# On the degree of spin polarisation near the Fermi level and density of states near the Fermi level of crystals of three elements

The following table contains the degree of spin polarisation near the Fermi level and density of states near the Fermi level of 10 crystals of three elements. These values were obtained by calculation with r2SCAN, run in GPAW. Relaxation of the crystal structures had been carried out beforehand with PBEsol. Unlike the other columns, the mean atomic mass was taken from the formula rather than calculated.

```
crystal	degree of spin polarisation (%)	mean atomic mass (u)	DOS within 0.2 eV of the Fermi level (states/eV per atom)
AlFe3C (Pm-3m)	17.8	41	0.731
InFe2Rh3 (P-3m1)	68.1	89	0.741
VNiSi (half-Heusler)	95.0	46	1.109
Fe2ReSi (Heusler)	64.7	81	0.638
MnRuAs (P-62m)	53.6	77	0.263
Fe2AsBr (P-6m2)	46.1	67	1.165
FeOs2Sn (Heusler)	42.6	139	0.538
VPbH8 (Amm2)	51.0	27	0.220
Al3Co4Ge (Pmmm)	53.9	49	0.373
BiFeO3 (R3c)	29.1	63	0.286
```

No crystal in the table exceeded VNiSi in degree of spin polarisation near the Fermi level (95.0 %), and none fell below AlFe3C (17.8 %). Within this table, the density of states near the Fermi level showed no consistent dependence on the degree of spin polarisation near the Fermi level. A mean degree of spin polarisation near the Fermi level of 44.7 % was found for the 6 crystals that contain iron, against 63.4 % for the rest.